Calculated ionisation energy, minimum direct gap and mean nearest-neighbour distance for films that contain strontium

This table covers 13 films that contain strontium. Its columns hold the ionisation energy, minimum direct gap and mean nearest-neighbour distance, which we obtain from r2SCAN calculations in VASP.

| crystal | crystal structure | film | ionisation energy (eV) | minimum direct gap (eV) | mean nearest-neighbour distance (Å) |
|---|---|---|---|---|---|
| SrWO4(001) | I4_1/a | 8.9 Å | 7.56 | 4.8 | 1.92 |
| SrF2(111) | fluorite | 16.6 Å | 8.10 | 7.3 | 2.50 |
| SrZrO3(001) | Pnma | 8.6 Å | 6.00 | 4.0 | 2.12 |
| SrZrO2(11-20) | R3m | 5.5 Å | 2.70 | 0.2 | 2.08 |
| BaSrF4(100) | P4/nmm | 4.2 Å | 7.24 | 6.6 | 2.45 |
| BaSrO2(11-20) | P-6m2 | 7.3 Å | 1.98 | 1.3 | 2.44 |
| SrPbTe2(110) | – | 9 Å, Pb at the surface | 5.15 | 1.2 | 3.16 |
| Sr2SeS(110) | P4/mmm | 12.4 Å | 4.77 | 2.8 | 3.03 |
| SrAgSF(100) | P4/nmm | 6.1 Å | 3.69 | 1.0 | 2.45 |
| SrS(001) | rock salt | 17.9 Å | 4.75 | 2.9 | 3.00 |
| Sr2MgWO6(100) | I4/m | 8.3 Å | 5.53 | 2.1 | 1.99 |
| Sr4CoCuN4(100) | C2/m | 18.6 Å | 1.89 | 0.2 | 2.09 |
| Sr2TiSnO6(100) | I4/m | 5.6 Å | 5.63 | 3.7 | 2.01 |

Of all entries, SrPbTe2(110) shows the largest mean nearest-neighbour distance (3.16 Å), while SrWO4(001) shows the smallest mean nearest-neighbour distance (1.92 Å). Knowing the mean nearest-neighbour distance of a crystal in this table tells us little about its ionisation energy. A similar mean nearest-neighbour distance does not guarantee a similar ionisation energy: SrZrO3(001) and SrZrO2(11-20) give 2.12 Å and 2.08 Å, but 6.00 eV and 2.70 eV.